Calculated density of states near the Fermi level and mean nearest-neighbour distance for crystals that contain tungsten

The table below lists the calculated density of states near the Fermi level and mean nearest-neighbour distance of 12 crystals that contain tungsten. All values were obtained with r2SCAN in VASP.

```
crystal      structure  DOS within 0.2 eV of the Fermi level (states/eV per atom)  mean nearest-neighbour distance (Å)
ZrTiW2C4          C2/m                                                       0.30                                2.157
ZrWN                Cm                                                       0.32                                2.128
Ta3W2C5           C2/m                                                       0.34                                2.167
TiWGe2            Pmm2                                                       0.38                                2.654
Ti4WC2N3           R3m                                                       0.40                                2.129
HfTi2WSi4           Pm                                                       0.48                                2.486
WP2             I4/mcm                                                       0.53                                2.339
W3Mo5             Cmm2                                                       0.53                                2.734
RuWC               R3m                                                       0.58                                2.117
Al3RuW            I4mm                                                       0.67                                2.598
WN         zinc blende                                                       0.88                                2.012
Ti2W3             Fmmm                                                       1.06                                2.732
```

The highest density of states near the Fermi level in the table belongs to Ti2W3 (1.06 states/eV per atom), the lowest to ZrTiW2C4 (0.30 states/eV per atom). In this table, the mean nearest-neighbour distance and the density of states near the Fermi level show no clear relation to each other. For the 4 members of the table that contain carbon, the mean density of states near the Fermi level comes to 0.41 states/eV per atom. The other crystals reach a mean of 0.61 states/eV per atom. Similar mean nearest-neighbour distances of 2.734 Å and 2.732 Å conceal a clear difference in density of states near the Fermi level between W3Mo5 and Ti2W3: 0.53 states/eV per atom compared with 1.06 states/eV per atom.